### Density, longitudinal speed of sound, elastic constant C12 and elastic constant C44 across crystals of space group P-3m1

We calculated the density, longitudinal speed of sound, elastic constant C12 and elastic constant C44 of 10 crystals of space group P-3m1 with PBEsol, using VASP, and collect the values below.

| crystal | density (g/cm³) | longitudinal speed of sound (km/s) | C12 (GPa) | C44 (GPa) |
|---|---|---|---|---|
| CoCu | 9.36 | 5.663 | 160.6 | 62.4 |
| AgPt | 16.07 | 4.144 | 152.4 | 36.8 |
| Hf3CN2 | 13.69 | 6.218 | 144.3 | 212.6 |
| ZnNiSn2 | 8.03 | 4.192 | 71.4 | 47.0 |
| LiIrS2 | 7.02 | 4.482 | 68.9 | 31.7 |
| Sc3C2I | 4.79 | 6.401 | 64.2 | 54.7 |
| MgPb2Se3 | 7.27 | 3.626 | 36.3 | 40.7 |
| Pb3Se2S | 8.18 | 3.450 | 28.8 | 49.1 |
| Rb2GeF6 | 4.21 | 3.224 | 20.6 | 9.8 |
| BaCaLi2As2 | 4.12 | 4.610 | 18.8 | 35.2 |

In most pairs of crystals, the one with the higher density also has the higher elastic constant C12. Compare Pb3Se2S and LiIrS2: the density is 8.18 g/cm³ for Pb3Se2S and 7.02 g/cm³ for LiIrS2, while the elastic constant C12 is 28.8 GPa and 68.9 GPa. Against the tendency, the elastic constant C12 of Pb3Se2S is lower. At the top of the density range stands AgPt with 16.07 g/cm³. At the bottom stands BaCaLi2As2 with 4.12 g/cm³.